Computed maximum zone-centre phonon frequency without LO shift, volume per atom and minimum direct gap across crystals of space group P3m1

For each of 8 crystals of space group P3m1, the maximum zone-centre phonon frequency without LO shift, volume per atom and minimum direct gap were calculated with LDA, using CP2K, and are entered in the table.

```
crystal      max. phonon at Γ, no LO shift (cm⁻¹)  volume per atom (Å³)  minimum direct gap (eV)
Zn4TeSe3                                      246                23.174                    0.451
ScGaN2                                        632                12.499                    2.377
Zn2GeTe3                                      201                30.017                    1.034
Al4As3P                                       437                21.722                    1.804
Cd4Pb2Se3S3                                   291                28.564                    0.931
HgPbTe2                                       142                38.488                    0.560
AlBP2                                         709                15.439                    1.354
Mg2ZnCdO4                                     630                12.653                    0.842
```

The volume per atom broadly runs against the maximum zone-centre phonon frequency without LO shift: a higher maximum zone-centre phonon frequency without LO shift usually comes with a smaller volume per atom. The trend fails for Cd4Pb2Se3S3 and Zn4TeSe3. Although the maximum zone-centre phonon frequency without LO shift of Cd4Pb2Se3S3 is higher (291 cm⁻¹, against 246 cm⁻¹), its volume per atom is larger, at 28.564 Å³ against 23.174 Å³. The 3 crystals that contain tellurium have a mean volume per atom of 30.560 Å³, the others one of 18.175 Å³.

Measured volumes are usually a little larger than those from LDA, so its densities run slightly high.